Point defects in crystals that contain hafnium: change in volume per atom, distance to the site's neighbours and density of states near the Fermi level

The table gives calculated change in volume per atom, distance to the site's neighbours and density of states near the Fermi level for 7 point defects in crystals that contain hafnium. The calculations were done in the unnamed code at the LDA level.

| crystal | crystal structure | defect | change in volume (%) | mean distance to neighbours (Å) | DOS within 0.4 eV of the Fermi level (states/eV per atom) |
|---|---|---|---|---|---|
| HfB2 | P6/mmm | Nb-doped, cell of 24 atoms | -0.89 | 2.4609 | 0.137 |
| ZrHf2Ti2N5 | R3m | Ta-doped, cell of 40 atoms | -0.66 | 2.1928 | 0.338 |
| Zr3Hf3C2N2 | Pm | Se-doped, cell of 30 atoms | 3.81 | 2.4925 | 0.498 |
| ZrHfAs3Se | Cmm2 | P-doped, +3% biaxial strain in the (110) plane, cell of 24 atoms | -0.30 | 2.8015 | 0.232 |
| HfAl3 | I4/mmm | Ta-doped, cell of 40 atoms | -0.70 | 2.8222 | 0.282 |
| Hf3TaNb2N6 | P3m1 | 5.56% S | 2.44 | 2.3657 | 0.311 |
| Zr3HfTiN5 | R3m | 20% C | 1.59 | 2.2566 | 0.309 |

Crystals with a higher density of states near the Fermi level mostly also have a larger change in volume per atom. This does not hold for Ta-doped ZrHf2Ti2N5 and Zr3HfTiN5 with 20% C, though: the density of states near the Fermi level of Ta-doped ZrHf2Ti2N5 is higher (0.338 states/eV per atom compared with 0.309 states/eV per atom), yet its change in volume per atom is smaller than that of Zr3HfTiN5 with 20% C (-0.66 % compared with 1.59 %). Of all the crystals in the table, Se-doped Zr3Hf3C2N2 has the largest change in volume per atom (3.81 %) and Nb-doped HfB2 the smallest (-0.89 %). We split the table into the 4 crystals that contain nitrogen and the others. The mean change in volume per atom is 1.79 % for the first group and -0.63 % for the second.